### Calculated density of states near the Fermi level and formation energy of crystals of four elements

Set: 11 crystals of four elements. Quantities: density of states near the Fermi level and formation energy. Source: rev-vdW-DF2 calculations in Quantum ESPRESSO 7.5. The mean atomic mass is not a calculated result. It follows from the formula.

| crystal | structure | DOS within 0.2 eV of the Fermi level (states/eV per atom) | formation energy (eV/atom) | mean atomic mass (u) |
|---|---|---|---|---|
| HfWTe2S2 | P-6m2 | 0.47 | -0.78 | 114 |
| InBPN | Pmm2 | 0.36 | 0.57 | 43 |
| Y2AlAuTe5 | P3m1 | 0.24 | -0.78 | 116 |
| TaNbTe3S | P3m1 | 1.09 | -0.55 | 115 |
| Si2SnPbC2 | P3m1 | 0.30 | 0.06 | 68 |
| AlB3P2N2 | P3m1 | 0.24 | -0.12 | 19 |
| TiTaTe3Se | P3m1 | 0.72 | -0.58 | 115 |
| GaBSb2N4 | Pmm2 | 0.34 | 0.45 | 48 |
| ZnPbSeS | Amm2 | 0.28 | -0.38 | 96 |
| Zr2Pb2Te3Se3 | Amm2 | 0.22 | -0.71 | 122 |
| AlPt3Pb2I2 | Imm2 | 0.39 | -0.22 | 160 |

Plotted against the density of states near the Fermi level, the mean atomic mass shows no clear pattern. Group 1: the 3 crystals that contain sulfur, mean density of states near the Fermi level 0.61 states/eV per atom. Group 2: all others, mean density of states near the Fermi level 0.35 states/eV per atom.